For 6 titanium-doped crystals that contain tungsten, distance to the site's neighbours and substitution energy were calculated with MACE-MPA-0 using MACE and are tabulated below.

| crystal | crystal structure | defect | mean distance to neighbours (Å) | substitution energy (eV) |
|---|---|---|---|---|
| WN | WC type | Ti-doped, cell of 36 atoms | 2.1659 | -2.91 |
| W | bcc | Ti-doped, cell of 32 atoms | 2.7538 | -0.78 |
| W2MoN3 | P-6m2 | Ti-doped, cell of 24 atoms | 2.1650 | -2.74 |
| WMoN2 | P3m1 | Ti-doped, cell of 36 atoms | 1.9695 | -2.42 |
| WSi2 | I4/mmm | Ti-doped, cell of 27 atoms | 2.6585 | 0.69 |
| ZrHfW4 | F-43m | Ti-doped, cell of 24 atoms | 3.1780 | 0.75 |

In most cases a crystal with a higher substitution energy also has a larger distance to the site's neighbours. Ti-doped WMoN2 is an exception: its substitution energy is higher than that of Ti-doped WN (-2.42 eV against -2.91 eV), yet its distance to the site's neighbours is smaller (1.9695 Å against 2.1659 Å). The highest substitution energy belongs to Ti-doped ZrHfW4, at 0.75 eV. The lowest substitution energy belongs to Ti-doped WN, at -2.91 eV. For the 3 crystals that contain nitrogen, the substitution energy averages -2.69 eV. The remaining crystals average 0.22 eV. Only neutral defects are considered, and atoms are exchanged with the pure elements.